Using VASP and PBE+U, the formation energy, volume per atom and net spin moment per atom were calculated for 8 crystals that contain europium, as listed in the table below. The mean atomic mass in the table is not a calculated result. It follows directly from the formula.

| crystal | structure | mean atomic mass (u) | formation energy (eV/atom) | volume per atom (Å³) | net moment per atom (μB) |
|---|---|---|---|---|---|
| Eu2MgSi2O7 | P-42_1m | 41.4 | -3.373 | 14.3 | 1.167 |
| EuZnP | P6_3/mmc | 82.8 | -0.740 | 22.0 | 2.356 |
| EuAl3Pd2 | P6/mmm | 74.3 | -0.727 | 18.9 | 1.207 |
| Eu5Si2Bi2 | Cmce | 137.1 | -0.623 | 32.9 | 4.021 |
| K2EuSb5 | Cmc2_1 | 104.9 | -0.420 | 36.4 | 0.000 |
| Eu2RuSi3 | P6/mmm | 81.5 | -0.407 | 22.2 | 2.316 |
| LiEu2Sn7 | P-4m2 | 114.2 | -0.302 | 30.2 | 0.000 |
| EuFe10Os2 | Immm | 83.9 | 0.105 | 13.4 | 1.103 |

Crystals with a higher mean atomic mass mostly have a larger volume per atom as well. EuFe10Os2 and EuAl3Pd2 go against this: EuFe10Os2 has a mean atomic mass of 83.9 u and EuAl3Pd2 one of 74.3 u, but the volume per atom is 13.4 Å³ for EuFe10Os2 and 18.9 Å³ for EuAl3Pd2, so that of EuFe10Os2 is smaller. The volume per atom ranges from 13.4 Å³ for EuFe10Os2 up to 36.4 Å³ for K2EuSb5.